**Calculated density and volume per atom of crystals that contain potassium**

The following table lists 11 crystals that contain potassium together with their density and volume per atom, values that were obtained from SevenNet-0 calculations carried out in SevenNet.

```
crystal      structure  density (g/cm³)  volume per atom (Å³)
K2Sr2Si2O7         P-3              3.0                17.762
KLaNb2O6        P4/mmm              5.6                13.663
KSbO2             R-3m              4.7                16.969
KLiF2           P4/mmm              2.3                15.484
RbKAl2Ge2O8         P3              3.3                16.347
KScHf2O6          Amm2              6.4                14.013
KNb2AlO6         I-42m              4.8                12.105
KGaSO             Pmm2              3.1                21.216
KHf2FeO6          Amm2              6.5                14.088
KNaSb2O6            R3              4.3                15.408
KLiTa2O6          Pmm2              6.5                12.938
```

Broadly speaking, the density falls as the volume per atom rises in this set, so that crystals with a larger volume per atom mostly show a lower density. An exception can be seen in KHf2FeO6 compared with KNb2AlO6, since KHf2FeO6 has a larger volume per atom (14.088 Å³ as opposed to 12.105 Å³) but a higher density (6.5 g/cm³ as opposed to 4.8 g/cm³). The greater density of KHf2FeO6 compared with KNb2AlO6, despite its larger volume per atom, follows from the mean atomic mass, which is 54.8 u for KHf2FeO6 and only 34.8 u for KNb2AlO6.